# Results of a calculation of minimum optical phonon frequency and density for crystals that contain cadmium

The table below lists the minimum optical phonon frequency and density of 11 crystals that contain cadmium, all of which were calculated with bond-order in LAMMPS 22 Jul 2025.

```
crystal   structure  min. optical phonon at Γ (cm⁻¹)  density (g/cm³)
Cd5Te4Se        R3m                            27.72              5.9
Cd4TeSe3       P3m1                            38.53              5.8
Cd3Te2Se       P3m1                            41.09              5.9
ZnCd4Te5       Imm2                            41.34              5.9
Cd3TeSe2       P3m1                            46.31              5.8
Cd6TeSe5         Cm                            47.72              5.8
Cd3TeSe2     Cmc2_1                            48.46              5.8
CdSe       wurtzite                            53.74              5.8
Cd2TeSe        P3m1                            55.91              5.8
ZnCd2Te3      I-4m2                            59.94              5.9
ZnCdTe2       P-4m2                            89.47              5.9
```

Across this table, the minimum optical phonon frequency and the density show no clear relation to each other. The mean minimum optical phonon frequency amounts to 63.58 cm⁻¹ among the 3 crystals that contain zinc and to 44.94 cm⁻¹ among the remaining ones.